The table below lists the band gaps of 15 crystals of space group Cm, calculated with LDA in SIESTA 5.4.2. The crystal structures had been relaxed with r2SCAN before these calculations. The mean atomic mass requires no calculation beyond the formula itself.

| crystal | mean atomic mass (u) | band gap (eV) |
|---|---|---|
| W3Mo2N5 | 81.3 | 0.00 |
| Ta5NbN3 | 115.5 | 0.00 |
| Ga7Sb4As3 | 85.7 | 0.00 |
| HfTi3O8 | 37.5 | 2.18 |
| Al2InBAs4 | 59.9 | 0.15 |
| Al2InBP4 | 37.9 | 0.51 |
| MgGe2SnN4 | 43.0 | 0.82 |
| Nb3VN5 | 44.4 | 0.00 |
| V2W2B3C | 64.3 | 0.00 |
| TaNb3Sb2As2 | 106.6 | 0.00 |
| MgZn2O3 | 33.8 | 1.58 |
| Al4Ga2AsP5 | 39.8 | 1.36 |
| AlGa4InN6 | 42.1 | 1.83 |
| Al2InBN4 | 29.5 | 2.28 |
| TaNb3Bi2As2 | 128.4 | 0.00 |

- For Al2InBN4 2.28 eV, Al2InBP4 0.51 eV, Al2InBAs4 0.15 eV, with one element exchanged down the periodic table, the band gap decreases monotonically.
- On the whole, the band gap runs against the mean atomic mass: where the mean atomic mass is higher, the band gap is usually smaller.
- Compare AlGa4InN6 with Al2InBP4. The mean atomic mass is 42.1 u for AlGa4InN6 and 37.9 u for Al2InBP4, so it is higher for AlGa4InN6, yet the band gap of AlGa4InN6, 1.83 eV, is larger than the 0.51 eV of Al2InBP4.